We ran MACE-MPA-0 calculations in MACE 0.3.16 on 14 crystals that contain nitrogen, and the table shows the resulting mean nearest-neighbour distance and density. The mean atomic mass is included for reference and is fixed by the formula, not by any calculation.

```
crystal       structure  mean atomic mass (u)  mean nearest-neighbour distance (Å)  density (g/cm³)
Ta4W4SiCN4         C222                   111                               2.1202           14.996
Hf3TaN4          P4/mmm                    97                               2.2294           13.975
TaNb2CN2           P3m1                    68                               2.2375           10.072
Zr4Ta4SiCN4        C222                    85                               2.2114           10.054
Cr2Ru2N          P4/mmm                    64                               2.0748            9.380
RuAsN            Pmn2_1                    63                               1.9876            8.135
VMoN2            P4/mmm                    44                               2.1081            7.714
Ba2VBiN4           P4mm                    74                               2.2030            6.770
Y2Sc2Ga2InN7       Imm2                    44                               2.2156            6.022
In3BP2N2          P-4m2                    56                               2.1410            5.421
V3In3N8              Pm                    44                               1.8807            4.839
Al3InN4            P3m1                    31                               1.9247            4.402
CaGeBN           P4/nmm                    34                               1.8770            4.137
Al3BN4               Cm                    18                               1.7383            3.241
```

On the whole, the mean nearest-neighbour distance follows the density: where the density is higher, the mean nearest-neighbour distance tends to be larger too. The tendency does not hold for Ta4W4SiCN4 and Y2Sc2Ga2InN7. Although the density of Ta4W4SiCN4 is higher (14.996 g/cm³ against 6.022 g/cm³), its mean nearest-neighbour distance is smaller than that of Y2Sc2Ga2InN7 (2.1202 Å against 2.2156 Å). Of all the crystals in the table, TaNb2CN2 has the largest mean nearest-neighbour distance at 2.2375 Å, while Al3BN4 has the smallest at 1.7383 Å.